# Computed values for crystals of space group Amm2: formation energies

Calculations with LDA in VASP 6.6.1 gave the formation energies listed here for 8 crystals of space group Amm2. A note on the mass column. No calculation is needed for it. It comes from the chemical formula alone.

| crystal | mean atomic mass (u) | formation energy (eV/atom) |
|---|---|---|
| Ni2BC | 35 | 0.106 |
| Mg3Hf3Tl2 | 127 | -0.009 |
| InSbTe3 | 124 | -0.062 |
| Ga4AsP3 | 56 | -0.386 |
| Ba2GeSn5 | 118 | -0.497 |
| BaLaAuSi3 | 93 | -0.664 |
| Ba2Sr2RuMoO8 | 55 | -2.734 |
| BaSrHf2O6 | 68 | -3.802 |

In this set, Ni2BC has the highest formation energy: 0.106 eV/atom. BaSrHf2O6 lies at the other end, with -3.802 eV/atom. Look at the formation energy and mean atomic mass columns side by side. No clear trend appears in this set. The mean formation energy is -1.924 eV/atom for the 4 crystals that contain barium. It is -0.088 eV/atom for the others in the table.

Not all of these crystals may be possible to make. Calculations of this kind do not show it, and some exist only on paper.